Density, mean nearest-neighbour distance and formation energy for a set of crystals of space group P4/mmm

The table lists 12 crystals of space group P4/mmm together with their density, mean nearest-neighbour distance and formation energy, calculated with PET-OMat-S in UPET. The column of mean atomic masses does not derive from the calculations. It follows from the composition given by the formula.

```
crystal,density (g/cm³),mean nearest-neighbour distance (Å),mean atomic mass (u),formation energy (eV/atom)
Co2NiSi3,6.6,2.4122,43.5,-0.37
Co2Ni9Pt,10.4,2.4746,70.1,-0.01
TaCo7,10.7,2.4796,74.2,-0.06
VCo4Ru5,10.3,2.5359,79.2,0.19
InPt5P,16.5,2.5596,160.2,-0.45
GaAlAs2,5.4,2.6718,61.6,-0.09
AlW,11.3,2.7181,105.4,0.09
MgCuPI,4.9,2.7269,61.4,-0.06
LiPdPt6,17.8,2.7361,160.5,-0.24
Mn3FePt12,17.7,2.7631,160.1,-0.33
In4CuAu,8.6,2.7988,120.0,-0.14
Cd7Pb,8.5,3.1919,124.3,0.02
```

A relation between the density and the formation energy is not apparent from these data. The 4 crystals that contain platinum have a mean formation energy of −0.26 eV/atom. For the remaining crystals the mean is −0.05 eV/atom. With respect to the formation energy, the extremes are VCo4Ru5 at 0.19 eV/atom and InPt5P at −0.45 eV/atom.